The density and volume per atom tabulated here were calculated for 11 crystals of space group Pmm2. The calculations used PET-OMat-S and were run in UPET. Of the quantities tabulated, only the mean atomic mass is obtained from the formula rather than calculated.

```
crystal,density (g/cm³),volume per atom (Å³),mean atomic mass (u)
TiNbAl2Cu4,6.567,14.189,56.1
Al4As3P,3.305,22.836,45.5
AlGaIn2Sb3As,5.048,31.519,95.8
MnCoPdPt,12.248,14.079,103.8
SnGeSiC,5.104,18.823,57.9
W3Mo5N8,11.694,10.147,71.5
AlGa5Sb5As,5.072,28.904,88.3
MoGeSnC,6.415,19.368,74.8
MnFeNi5Pd,8.978,11.807,63.8
TiWGe2,9.844,15.897,94.2
ZrTiCr2N4,6.280,9.886,37.4
```

As a rule, though not without exceptions, the crystals with a higher density are those with a smaller volume per atom. One departure from the trend involves TiWGe2 and ZrTiCr2N4. The density is 9.844 g/cm³ for TiWGe2 and 6.280 g/cm³ for ZrTiCr2N4, whereas the volume per atom is 15.897 Å³ and 9.886 Å³ respectively, so the volume per atom of TiWGe2 is larger despite its higher density. Despite occupying more volume per atom, TiWGe2 is denser than ZrTiCr2N4, since its average atomic mass of 94.2 u exceeds the 37.4 u of ZrTiCr2N4 by enough to outweigh the difference in volume. The 3 crystals that contain arsenic have a mean density of 4.475 g/cm³, against 8.391 g/cm³ for the rest.

It should be borne in mind that some of these crystals exist only on paper, as calculations such as these cannot establish whether each can be made.